Films with (010) faces: density of states near the Fermi level and work function

Calculated density of states near the Fermi level and work function for 14 films with (010) faces are given in the table. The calculations used LDA as implemented in VASP. Before these calculations, the structures were relaxed with a different method, PBE.

```
crystal          crystal structure                     film  DOS within 0.2 eV of the Fermi level (states/eV per atom)  work function (eV)
B3PN2(010)                      Cm                    8.0 Å                                                       0.08                 6.0
Nb2AsP(010)                   Imm2                    6.9 Å                                                       0.61                 4.9
ZrTiSi2(010)                Pmc2_1                   10.4 Å                                                       0.76                 4.0
MoSiGe(010)                 P2_1/m                    6.8 Å                                                       0.38                 4.8
VPt2(010)                     Immm                    7.6 Å                                                       1.15                 5.1
TaNbCN(010)                     Cm                    9.0 Å                                                       0.58                 4.4
W3Si5Ge(010)                  Fmm2                   20.7 Å                                                       0.40                 4.6
Fe3Co(010)                    Cmmm                    8.1 Å                                                       1.08                 5.2
Ti2Al3Si(010)                    –  12 Å, Si at the surface                                                       0.57                 4.2
PtSi(010)                     Pnma                    3.6 Å                                                       0.63                 5.2
CoNiSi2(010)                Pmc2_1                    5.8 Å                                                       0.78                 4.6
MgAl2(010)                    Cmmm                   18.9 Å                                                       0.41                 4.0
ZrSi(010)                     Pnma                    3.8 Å                                                       0.66                 4.1
Co2CuPdSi4(010)                  –  12 Å, Pd at the surface                                                       0.42                 4.6
```

I see no clear relation between the work function and the density of states near the Fermi level in this table.